Calculated values of density and mean nearest-neighbour distance for crystals of four elements

The following table collects the calculated density and mean nearest-neighbour distance of 10 crystals of four elements. The calculations were carried out in the unnamed code at the r2SCAN level.

```
crystal,density (g/cm³),mean nearest-neighbour distance (Å)
ZrTiTa2W2 (Pmma),13.4,2.77
Sr6GeSnO2 (P4/mmm),4.7,2.76
TiTaVAl5 (P4/mmm),5.6,2.73
Ag2HgGeSe4 (I-42m),6.3,2.49
Sc2In2As3N (I4/mmm),5.9,2.48
TaNbMo4P6 (Cm),7.8,2.47
Ti4Mo2CN (P-3m1),6.4,2.28
Hf2NbMoN4 (I-4m2),11.3,2.20
K2ZrRuO6 (Fm-3m),4.8,2.11
WSiGe2O8 (Cmm2),7.1,1.84
```

A relation between the density and the mean nearest-neighbour distance is not apparent from these data. With respect to the mean nearest-neighbour distance, the extremes are ZrTiTa2W2 at 2.77 Å and WSiGe2O8 at 1.84 Å.